Table of transverse speed of sound, minimum optical phonon frequency, c-axis lattice thermal conductivity at 300 K and mean nearest-neighbour distance for crystals of space group I4/mmm that contain nitrogen

We calculated the transverse speed of sound, minimum optical phonon frequency, c-axis lattice thermal conductivity at 300 K and mean nearest-neighbour distance of 6 crystals of space group I4/mmm that contain nitrogen with PBEsol in Quantum ESPRESSO. The results are collected in the table below.

```
crystal	transverse speed of sound (km/s)	min. optical phonon at Γ (cm⁻¹)	c-axis lattice thermal conductivity at 300 K (W/(m K))	mean nearest-neighbour distance (Å)
Li2CN2	3.20	288	12.7	1.56
Al2GaN3	6.14	204	19.1	2.03
Ca2ZnN2	3.61	161	14.4	2.04
Sc2InN3	4.75	132	10.8	2.21
Sr2HgN2	2.39	87	9.2	2.22
Ba2ZnN2	2.13	78	3.1	2.14
```

The transverse speed of sound is highest for Al2GaN3, at 6.14 km/s, and lowest for Ba2ZnN2, at 2.13 km/s. The table shows a tendency for the c-axis lattice thermal conductivity at 300 K to increase with the transverse speed of sound. Some crystals do not fit this tendency. Compare Sc2InN3 and Li2CN2. Sc2InN3 has the higher transverse speed of sound, 4.75 km/s against 3.20 km/s. Its c-axis lattice thermal conductivity at 300 K, however, is lower: 10.8 W/(m K) against 12.7 W/(m K).